**Crystals of space group Pmn2_1 that contain tin: bulk modulus, formation energy and Young's modulus**

For 9 crystals of space group Pmn2_1 that contain tin, the bulk modulus, formation energy and Young's modulus were calculated with PET-OMat-S, using UPET 0.3.1. The results are collected in the table that follows.

<table>
<tr><th>crystal</th><th>bulk modulus (GPa)</th><th>formation energy (eV/atom)</th><th>Young's modulus (GPa)</th></tr>
<tr><td>CoAgSn2</td><td>64.49</td><td>0.09</td><td>43</td></tr>
<tr><td>NiAg2Sn</td><td>97.66</td><td>0.04</td><td>53</td></tr>
<tr><td>CoCuSn2</td><td>94.48</td><td>0.02</td><td>84</td></tr>
<tr><td>ScTaSn2</td><td>95.87</td><td>-0.07</td><td>76</td></tr>
<tr><td>Cu2PdSn</td><td>122.50</td><td>-0.21</td><td>103</td></tr>
<tr><td>Mn2Ir2SiSn</td><td>106.58</td><td>-0.24</td><td>100</td></tr>
<tr><td>NiPdSn2</td><td>98.37</td><td>-0.33</td><td>82</td></tr>
<tr><td>Ti2Ni2SiSn</td><td>138.17</td><td>-0.56</td><td>143</td></tr>
<tr><td>HfTiNi2Sn2</td><td>123.75</td><td>-0.58</td><td>179</td></tr>
</table>

As a rule, though not without exceptions, the formation energy falls as the bulk modulus rises. The tendency does not hold everywhere. For Cu2PdSn, the bulk modulus is 122.50 GPa, above the 98.37 GPa of NiPdSn2, but the formation energy of Cu2PdSn, -0.21 eV/atom, is higher than that of NiPdSn2, -0.33 eV/atom. The 4 crystals that contain nickel have a mean formation energy of -0.36 eV/atom, the others one of -0.08 eV/atom. A calculation of this type cannot establish that a crystal can be made, and some of those considered here are so far known only from theory.